## Calculated densities of states at the Fermi level of crystals that contain tellurium

We calculated the densities of states at the Fermi level of 11 crystals that contain tellurium. The method was PBE+D3(BJ), and the program was GPAW. The mean atomic mass is not a calculated result. It follows from the formula.

```
crystal            DOS at the Fermi level (states/eV per atom)  mean atomic mass (u)
In2Te3 (I4_1/amd)                                         0.47                122.49
ReTeS (R3m)                                               0.91                115.29
PtMoTeSe3 (P3m1)                                          0.44                109.26
TaMoTeSe3 (P3m1)                                          0.85                106.90
GaTe (rock salt)                                          0.38                 98.66
MoSnTeSe3 (P3m1)                                          0.30                 96.53
VWTe2S2 (P3m1)                                            0.28                 92.35
NbMoTeSe3 (P3m1)                                          0.88                 92.23
ScGaTeSe2 (R3m)                                           0.32                 80.04
Sc4Te3Se3 (Cm)                                            0.16                 79.95
AlGaTeSe2 (R3m)                                           0.26                 76.45
```

Of all crystals here, ReTeS has the highest density of states at the Fermi level. Its value is 0.91 states/eV per atom. The lowest density of states at the Fermi level belongs to Sc4Te3Se3, with 0.16 states/eV per atom. The table shows a trend. When the density of states at the Fermi level is higher, the mean atomic mass is mostly higher too. Compare NbMoTeSe3 and PtMoTeSe3: density of states at the Fermi level 0.88 states/eV per atom and 0.44 states/eV per atom, mean atomic mass 92.23 u and 109.26 u. Here the crystal with the higher density of states at the Fermi level has the lower mean atomic mass, against the trend.